The volume per atom and density of 20 crystals of space group R3m were calculated with LDA in CP2K, and the results are collected in the following table. Unlike the other columns, the mean atomic mass is determined by the formula alone and was not calculated.

| crystal | volume per atom (Å³) | mean atomic mass (u) | density (g/cm³) |
|---|---|---|---|
| VSiBC | 8.938 | 25.5 | 4.730 |
| YSc3Al3N7 | 10.112 | 28.8 | 4.724 |
| B5Sb2P3 | 13.714 | 39.0 | 4.728 |
| Al4GeC2 | 13.770 | 29.2 | 3.524 |
| Al2Ga3P2N3 | 14.196 | 36.7 | 4.294 |
| SiSn2C2 | 16.224 | 57.9 | 5.926 |
| Al8P7N | 18.704 | 27.9 | 2.478 |
| Si8Ge5C | 18.937 | 42.8 | 3.757 |
| SiGe | 20.615 | 50.4 | 4.056 |
| Al2In2As3N | 21.642 | 65.3 | 5.010 |
| Al3GaInAs5 | 23.317 | 64.0 | 4.559 |
| Ga3In2As4P | 23.835 | 76.9 | 5.361 |
| MgSnP2 | 24.341 | 51.2 | 3.496 |
| Mg2AsCl | 25.909 | 39.7 | 2.547 |
| ScGeSbTe4 | 28.510 | 107.1 | 6.238 |
| BiSb3Te3Se3 | 28.858 | 119.4 | 6.870 |
| GeSb2Te4 | 29.786 | 118.1 | 6.583 |
| Cd2PI | 30.043 | 95.7 | 5.288 |
| Mg6CdTe5Se2 | 31.024 | 75.3 | 4.030 |
| GaCdBiTe | 31.998 | 129.7 | 6.730 |

A higher mean atomic mass is, for most entries, accompanied by a larger volume per atom. This does not apply to every pair. B5Sb2P3 has a higher mean atomic mass than Al8P7N (39.0 u and 27.9 u) and nevertheless a smaller volume per atom (13.714 Å³ and 18.704 Å³). For B5Sb2P3 and Mg2AsCl, the mean atomic mass is almost the same (39.0 u versus 39.7 u), whereas the volume per atom differs clearly (13.714 Å³ versus 25.909 Å³).